Calculated values of band gaps follow for 8 crystals of space group P-4. Method: PBE. Program: GPAW. Structures were not relaxed in these runs. They had been relaxed earlier with PBEsol. The calculations do not give the mean atomic mass. The formula fixes it.

| crystal | band gap (eV) | mean atomic mass (u) |
|---|---|---|
| TaNb2BiO10 | 0.62 | 52.6 |
| AlGa3In4N8 | 0.65 | 50.5 |
| Mg5Cd3S8 | 2.50 | 44.7 |
| MgZn8SnO10 | 0.75 | 41.3 |
| TaNb2VO10 | 2.12 | 41.3 |
| Si3SnO8 | 3.93 | 27.6 |
| Si3GeO8 | 5.23 | 23.7 |
| TiSi3O8 | 4.47 | 21.7 |

The band gap ranges from 0.62 eV for TaNb2BiO10 to 5.23 eV for Si3GeO8. Sorting by band gap roughly reverses the order by mean atomic mass. A larger band gap mostly means a lower mean atomic mass.

Mg5Cd3S8 and MgZn8SnO10 go against this. Mg5Cd3S8 has the larger band gap (2.50 eV against 0.75 eV), yet its mean atomic mass is higher: 44.7 u against 41.3 u. Grouped by whether they contain silicon: mean band gap is 4.54 eV for the 3 that do and 1.33 eV for those that do not.

Caveat: a calculated result does not mean the crystal can be made. Some of these crystals exist only on paper.